**Computed transverse speed of sound, elastic constant C12, elastic constant C33 and mean nearest-neighbour distance: crystals that contain tantalum**

The table lists the transverse speed of sound, elastic constant C12, elastic constant C33 and mean nearest-neighbour distance of 10 crystals that contain tantalum, as calculated with PET-OMat-S in UPET.

| crystal | transverse speed of sound (km/s) | C12 (GPa) | C33 (GPa) | mean nearest-neighbour distance (Å) |
|---|---|---|---|---|
| Ta3NbAl8 (P3m1) | 3.2 | 80.45 | 233.16 | 2.67 |
| TaAl3 (I4/mmm) | 3.6 | 106.21 | 256.58 | 2.73 |
| TiTa2C2 (R-3m) | 3.4 | 115.75 | 445.99 | 2.17 |
| Zr2TaC (P6_3/mmc) | 2.5 | 130.72 | 254.75 | 2.50 |
| HfTa2C3 (I4/mmm) | 3.7 | 206.50 | 617.70 | 2.24 |
| TaCo2Ir (P4/mmm) | 3.2 | 223.49 | 390.78 | 2.64 |
| TaVCN (P4/mmm) | 4.0 | 225.38 | 673.11 | 2.13 |
| TaVCN (P-6) | 3.6 | 227.45 | 607.01 | 2.04 |
| Ta3V2CrC6 (P-6) | 3.3 | 238.84 | 574.31 | 2.03 |
| TiTaNb5N7 (I4mm) | 3.6 | 308.74 | 517.08 | 2.18 |

Elastic constant C33 and mean nearest-neighbour distance tend to run in opposite directions: where the elastic constant C33 is higher, the mean nearest-neighbour distance is mostly smaller. An exception is found for HfTa2C3 and TiTa2C2: the elastic constant C33 of HfTa2C3 is higher (617.70 GPa against 445.99 GPa), yet its mean nearest-neighbour distance is larger (2.24 Å against 2.17 Å). The largest mean nearest-neighbour distance in the table is found for TaAl3 (2.73 Å), the smallest for Ta3V2CrC6 (2.03 Å).